**Table of surface energy, density of states near the Fermi level and work function for films with (100) faces that contain silicon**

Listed here are 9 films with (100) faces that contain silicon together with their surface energy, density of states near the Fermi level and work function, as calculated in VASP at the r2SCAN level.

| crystal | crystal structure | film | surface energy (J/m²) | DOS within 0.2 eV of the Fermi level (states/eV per atom) | work function (eV) |
|---|---|---|---|---|---|
| TiCoSiGe(100) | Pmn2_1 | 5.7 Å | 1.51 | 0.692 | 4.506 |
| ThPd2Si2(100) | I4/mmm | 8.4 Å | 1.75 | 0.652 | 4.156 |
| Hf2SiC(100) | Imm2 | 4.6 Å | 1.88 | 0.647 | 3.974 |
| ThOs2Si2(100) | I4/mmm | 8.4 Å | 2.38 | 0.628 | 4.323 |
| TiTaSi4(100) | C2/m | 20.4 Å | 1.60 | 0.509 | 4.378 |
| TiPtSi2(100) | Pmn2_1 | 4.0 Å | 1.21 | 0.507 | 4.650 |
| TiSi(100) | Pnma | 9.7 Å | 2.47 | 0.501 | 2.926 |
| NiSi2P3(100) | Imm2 | 5.2 Å | 1.03 | 0.372 | 5.201 |
| PtSi(100) | Pnma | 13.9 Å | 1.58 | 0.260 | 5.083 |

The surface energy is highest for TiSi(100), at 2.47 J/m², and lowest for NiSi2P3(100), at 1.03 J/m². On the whole, the work function tends to be smaller where the surface energy is higher. Compare ThOs2Si2(100) and ThPd2Si2(100): the surface energy is higher for ThOs2Si2(100) (2.38 J/m² as opposed to 1.75 J/m²), yet the work function of ThOs2Si2(100) is larger, at 4.323 eV against 4.156 eV.